Calculated values of minimum direct gap and ionisation energy are given below for 9 films that contain aluminium. All were obtained with HSE06@PBE in GPAW. The crystal structures had been relaxed beforehand with r2SCAN.

```json
[
  {"crystal": "Al2B3As5(100)", "crystal structure": "C2", "film": "4.1 Å", "minimum direct gap (eV)": 1.00, "ionisation energy (eV)": 4.8},
  {"crystal": "GaAlSb2(010)", "crystal structure": "Pmc2_1", "film": "7.5 Å", "minimum direct gap (eV)": 1.43, "ionisation energy (eV)": 5.0},
  {"crystal": "AlGa3As3P(010)", "crystal structure": "Cm", "film": "6.0 Å", "minimum direct gap (eV)": 1.14, "ionisation energy (eV)": 5.6},
  {"crystal": "GaAlAs2(100)", "crystal structure": "Pmn2_1", "film": "6.0 Å", "minimum direct gap (eV)": 0.94, "ionisation energy (eV)": 5.6},
  {"crystal": "AlAs(11-20)", "crystal structure": "wurtzite", "film": "14.0 Å", "minimum direct gap (eV)": 2.44, "ionisation energy (eV)": 5.7},
  {"crystal": "Al3As2P(100)", "crystal structure": "I-4m2", "film": "10.0 Å", "minimum direct gap (eV)": 1.84, "ionisation energy (eV)": 5.8},
  {"crystal": "AlGa3As2P2(010)", "crystal structure": "Cm", "film": "3.9 Å", "minimum direct gap (eV)": 2.72, "ionisation energy (eV)": 5.9},
  {"crystal": "GaAlN2(100)", "crystal structure": "Pca2_1", "film": "5.4 Å", "minimum direct gap (eV)": 3.60, "ionisation energy (eV)": 6.5},
  {"crystal": "AlB2N3(010)", "crystal structure": "Cc", "film": "4.0 Å", "minimum direct gap (eV)": 3.91, "ionisation energy (eV)": 6.8}
]
```

Values of the ionisation energy range from 4.8 eV for Al2B3As5(100) to 6.8 eV for AlB2N3(010). The minimum direct gap and the ionisation energy tend to rise together, with a larger minimum direct gap usually accompanied by a higher ionisation energy. An exception is seen for GaAlSb2(010) and GaAlAs2(100): GaAlSb2(010) has the larger minimum direct gap of the two (1.43 eV against 0.94 eV), yet its ionisation energy is lower (5.0 eV against 5.6 eV).